Listed below are the Young's modulus, elastic constant C13 and elastic constant C12 of 12 crystals of space group I4mm. All values were obtained from PET-OMAD-S calculations in UPET 0.3.1.

| crystal | Young's modulus (GPa) | C13 (GPa) | C12 (GPa) |
|---|---|---|---|
| SrMg2InSn | 54.9 | 24.8 | 27.30 |
| La2Sc2SiPb | 55.6 | 37.7 | 4.83 |
| SrAgGe3 | 56.3 | 48.9 | 58.41 |
| YZnAu | 59.4 | 83.1 | 67.40 |
| SrAuGe3 | 63.1 | 54.6 | 60.94 |
| SrMg2InGe | 66.5 | 27.7 | 25.50 |
| SrCuGe3 | 70.1 | 47.5 | 61.97 |
| Ti3NbGe2 | 143.9 | 87.1 | 138.85 |
| ZrW3Si7Ge | 325.5 | 105.6 | 54.54 |
| Zr2VCN2 | 351.9 | 101.7 | 185.45 |
| TiTaWC3 | 405.9 | 137.3 | 257.75 |
| TiTaNbC3 | 406.4 | 119.4 | 228.52 |

The Young's modulus tends to increase with the elastic constant C13: crystals whose elastic constant C13 is higher mostly have a higher Young's modulus. An exception is SrAgGe3: its elastic constant C13 is higher than that of SrMg2InGe (48.9 GPa against 27.7 GPa), yet its Young's modulus is lower (56.3 GPa against 66.5 GPa). Likewise, the elastic constant C13 of YZnAu (83.1 GPa) is higher than that of SrCuGe3 (47.5 GPa), while the Young's modulus of YZnAu (59.4 GPa) is lower than that of SrCuGe3 (70.1 GPa). Grouping the table by whether the crystals contain carbon gives a mean Young's modulus of 388.1 GPa for those 3 crystals and 99.5 GPa for the others.